Listed here are 10 crystals that contain cobalt with their net spin moment per atom, volume per atom and degree of spin polarisation near the Fermi level, as calculated with optB88-vdW in VASP 6.6.1. The mean atomic mass in the table is not a result of the calculations. It follows directly from the formula.

\begin{tabular}{lrrrrr}
\hline
crystal & structure & net moment per atom (μB) & volume per atom (Å³) & degree of spin polarisation (\%) & mean atomic mass (u) \\
\hline
CoNiO3 & R-3 & 0.2 & 8.88 & 90 & 33 \\
MnGaFeCo & F-43m & 0.8 & 11.49 & 90 & 60 \\
CoNiPt2 & Pmmm & 0.8 & 13.46 & 53 & 127 \\
MgCo3O4 & P4/mmm & 0.9 & 9.27 & 73 & 33 \\
CoMo & CsCl type & 1.0 & 13.43 & 26 & 77 \\
MnFeCoGe & F-43m & 1.0 & 11.54 & 90 & 61 \\
MnFeCoSn & F-43m & 1.0 & 13.18 & 70 & 72 \\
AlFeCo2 & Heusler & 1.2 & 11.46 & 48 & 50 \\
FeCo & R-3m & 2.0 & 11.23 & 47 & 57 \\
FeCo & Amm2 & 2.1 & 11.29 & 63 & 57 \\
\hline
\end{tabular}

The volume per atom ranges from 8.88 Å³ for CoNiO3 to 13.46 Å³ for CoNiPt2. Where one crystal has a larger volume per atom than another, its mean atomic mass is usually higher too. The tendency does not hold for AlFeCo2 and FeCo (R-3m): with 11.46 Å³ the volume per atom of AlFeCo2 is larger than the 11.23 Å³ of FeCo (R-3m), while the mean atomic mass of AlFeCo2, 50 u, is lower than that of FeCo (R-3m), 57 u. Compare CoNiPt2 and CoMo: similar volume per atom, 13.46 Å³ and 13.43 Å³, but distinctly different mean atomic mass, 127 u and 77 u.